Films that contain carbon: calculated mean nearest-neighbour distance and surface energy

This memo reports the mean nearest-neighbour distance and surface energy of 19 films that contain carbon. All values were calculated with PBEsol using the unnamed plane-wave code.

```
crystal           crystal structure    film  mean nearest-neighbour distance (Å)  surface energy (J/m²)
Ge2Sn3C(11-20)                 P3m1   8.1 Å                               2.4013                    0.6
Ti2InC(11-20)              P6_3/mmc   7.8 Å                               2.2644                    2.5
GeSn3C2(11-20)                 P3m1   7.6 Å                               2.2253                    0.9
Mo3P2C(10-10)                   R32   7.8 Å                               2.2252                    2.6
TiAlMoC(11-20)                P-3m1   7.6 Å                               2.2020                    2.8
Zr2CN(11-20)                   R-3m   8.2 Å                               2.2020                    3.2
TiWPC(11-20)                    R3m   4.7 Å                               2.1795                    2.3
NbC(110)                  rock salt  11.0 Å                               2.1718                    3.4
Si3Ge4C(11-20)                  R3m   3.7 Å                               2.1692                    0.6
TiV3Al2C2(11-20)               P3m1   5.8 Å                               2.1231                    3.0
TaNb3V2C6(100)                 C2/m   9.2 Å                               2.0952                    3.2
HfTi2CN2(110)                I4/mmm   6.6 Å                               2.0824                    1.4
Ta2W2CN3(11-20)                P3m1   4.4 Å                               2.0784                    3.3
TiW2CN2(11-20)                P-6m2   7.2 Å                               2.0713                    3.6
Si5Ge3C2(010)                    Cm   7.1 Å                               2.0679                    0.9
WMoC(11-20)                    P3m1   4.5 Å                               2.0490                    3.5
Ti2CN(11-20)                   R-3m   9.0 Å                               2.0458                    3.5
MnCoTeC(100)                 Pmn2_1   8.8 Å                               2.0123                    0.1
CN(010)                        Pnnm  13.2 Å                               1.4125                    2.1
```

The largest mean nearest-neighbour distance in the table belongs to Ge2Sn3C(11-20) (2.4013 Å). The smallest belongs to CN(010) (1.4125 Å). The values of mean nearest-neighbour distance do not follow those of surface energy in any recognizable pattern here.